## Ionisation energy, minimum direct gap and electron affinity of films that contain phosphorus

The table lists the ionisation energy, minimum direct gap and electron affinity of 14 films that contain phosphorus, calculated with TPSS in VASP. Structural relaxation was carried out earlier with a separate method, PBEsol.

| crystal | crystal structure | film | ionisation energy (eV) | minimum direct gap (eV) | electron affinity (eV) |
|---|---|---|---|---|---|
| GaIn4Sb2P3(11-20) | R3m | 6.4 Å | 4.935 | 0.5 | 4.522 |
| Ga3In2As4P(100) | I-4m2 | 6.1 Å | 4.886 | 0.9 | 4.657 |
| In3As2P(110) | C222_1 | 11.4 Å | 4.919 | 1.1 | 3.841 |
| Al2Ga4BiSbP4(11-20) | – | 8 Å, Bi at the surface | 4.787 | 1.3 | 3.900 |
| AlGa2SbP2(11-20) | – | 8 Å, Sb at the surface | 5.029 | 1.3 | 4.094 |
| Al2Ga4SbAsP4(11-20) | – | 8 Å, As at the surface | 5.175 | 1.3 | 4.147 |
| Al5As2P3(11-20) | R3m | 7.9 Å | 5.646 | 1.5 | 4.343 |
| Al2PN(11-20) | R3m | 6.9 Å | 5.294 | 1.6 | 3.747 |
| AlGa2In2P5(010) | Imm2 | 7.9 Å | 5.277 | 1.6 | 4.101 |
| Al3Ga2As3P2(100) | Imm2 | 7.9 Å | 5.325 | 1.6 | 4.199 |
| Al3AsP2(010) | Imm2 | 17.6 Å | 5.554 | 1.6 | 4.530 |
| BP(10-10) | wurtzite | 5.5 Å | 5.410 | 1.7 | 4.448 |
| GaAlP2(11-20) | P3m1 | 3.8 Å | 5.917 | 2.3 | 3.724 |
| AlPO4(100) | I-4 | 10.1 Å | 8.439 | 4.3 | 4.163 |

Of all crystals listed, AlPO4(100) has the largest minimum direct gap (4.3 eV), while GaIn4Sb2P3(11-20) has the smallest minimum direct gap (0.5 eV). There is a tendency for the ionisation energy to be higher where the minimum direct gap is larger. The tendency does not hold for Al2Ga4BiSbP4(11-20) and GaIn4Sb2P3(11-20). Although Al2Ga4BiSbP4(11-20) has a larger minimum direct gap, 1.3 eV compared with 0.5 eV, its ionisation energy of 4.787 eV is lower than the 4.935 eV of GaIn4Sb2P3(11-20).